## Calculated values of work function and density of states near the Fermi level across films with (111) faces

For 9 films with (111) faces, we calculated the work function and density of states near the Fermi level with RPBE, using Quantum ESPRESSO 7.5, and the results are collected in the table below.

```
crystal     crystal structure                     film  work function (eV)  DOS within 0.2 eV of the Fermi level (states/eV per atom)
Ag2Au(111)                  –   7 Å, Ag at the surface                4.59                                                       0.30
Ag(111)                   fcc                    9.6 Å                4.24                                                       0.30
Au(111)                     –   7 Å, Au at the surface                5.22                                                       0.33
Cu2Au(111)                  –   7 Å, Cu at the surface                4.43                                                       0.36
ZrTi(111)                   –  10 Å, Ti at the surface                3.73                                                       1.50
ZrHf(111)                   –  10 Å, Hf at the surface                4.27                                                       1.68
Zr(111)                     –  10 Å, Zr at the surface                4.14                                                       1.76
ZrTa(111)                   –  10 Å, Ta at the surface                4.47                                                       1.84
Ni2Au(111)                  –   7 Å, Ni at the surface                4.62                                                       2.25
```

The 4 crystals that contain zirconium have a mean density of states near the Fermi level of 1.70 states/eV per atom, while the others average 0.71 states/eV per atom. Within this table, the density of states near the Fermi level and the work function show no clear relation to each other.